We calculated the band gap and electron affinity of 10 films that contain gallium at the r2SCAN+rVV10 level with the unnamed plane-wave code. The values are listed in the table below.

```
crystal           crystal structure    film  band gap (eV)  electron affinity (eV)
InGaZnO4(11-20)                 R3m   5.0 Å            1.5                   4.418
GaP(110)                zinc blende  15.6 Å            1.3                   4.221
AlGaIn3P5(010)                   Cm   8.1 Å            1.6                   4.036
GaAg2BS4(100)                   I-4   8.2 Å            2.0                   3.992
GaInAs2(11-20)                 P3m1  10.4 Å            1.3                   3.975
Al3GaP2N2(11-20)               P3m1   7.0 Å            1.8                   3.735
AlGa3PN3(010)                    Cm   8.3 Å            1.6                   3.661
Ga3As2P(100)                  I-4m2   4.0 Å            1.9                   3.609
SrAlGaSe4(101)               P4/nbm   9.6 Å            2.4                   3.572
Y2ScGaN4(11-20)                 R3m   8.2 Å            1.0                   2.267
```

We find no consistent trend linking the electron affinity to the band gap among the entries listed. A mean band gap of 1.9 eV is found for the 4 crystals that contain aluminium, and a mean of 1.5 eV for all others.